A computational survey of mean nearest-neighbour distance and maximum atomic spin moment in crystals that contain oxygen

Using SIESTA 5.4.2 at the revPBE level, I obtained the mean nearest-neighbour distance and maximum atomic spin moment for 10 crystals that contain oxygen, as tabulated below.

| crystal | structure | mean nearest-neighbour distance (Å) | max. spin moment of an atom (μB) |
|---|---|---|---|
| MnCd3O4 | P4/mmm | 2.3728 | 4.6 |
| Ba2NbRuO6 | Fm-3m | 2.2044 | 0.7 |
| Ba2CaOsO6 | Fm-3m | 2.1978 | 1.2 |
| Sr2NbRuO6 | I4/m | 2.1447 | 0.7 |
| BiFeO3 | cubic perovskite | 2.1190 | 3.1 |
| AlRuBi2O6 | P4/mmm | 2.0915 | 0.8 |
| CaMgTi4O8 | Amm2 | 2.0624 | 0.2 |
| CaMnO3 | Pnma | 2.0144 | 2.8 |
| MnAs2O6 | P-31m | 1.9333 | 4.6 |
| NiWO4 | P2/c | 1.9031 | 1.6 |

Averaged over the 3 crystals that contain manganese, the maximum atomic spin moment is 4.0 μB. The remaining crystals average 1.2 μB. Within this table, the mean nearest-neighbour distance and the maximum atomic spin moment appear to be unrelated.